Calculation of density of states near the Fermi level and work function for films that contain tantalum

This table contains 10 films that contain tantalum. Their density of states near the Fermi level and work function were computed in the unnamed code with r2SCAN+SOC. Before the values were calculated, the structures were relaxed with r2SCAN.

```
crystal        crystal structure    film  DOS within 0.2 eV of the Fermi level (states/eV per atom)  work function (eV)
Ta5RuW4(110)              P4/mmm   4.5 Å                                                      1.223               4.635
TiTaSi4(010)                Amm2   5.3 Å                                                      0.600               4.682
TaSi2(11-20)              P6_222   4.0 Å                                                      0.566               4.618
Ta8Pt(100)                I4/mmm  19.2 Å                                                      0.844               3.948
Ta5W4Mo(101)              P4/mmm  12.6 Å                                                      0.682               4.014
Ta6V7(10-11)                R-3m   4.3 Å                                                      1.494               4.139
TaNb4Mo5(110)             P4/mmm   4.5 Å                                                      1.312               4.444
Ta2Ni3(100)               P4/nmm   9.4 Å                                                      0.771               4.243
TaC(110)             zinc blende   3.4 Å                                                      1.019               4.449
Ta2AlC(10-10)           P6_3/mmc  13.3 Å                                                      0.416               4.235
```

No clear relation between the density of states near the Fermi level and the work function is seen in this table. The largest work function in the table is found for TiTaSi4(010) (4.682 eV), the smallest for Ta8Pt(100) (3.948 eV).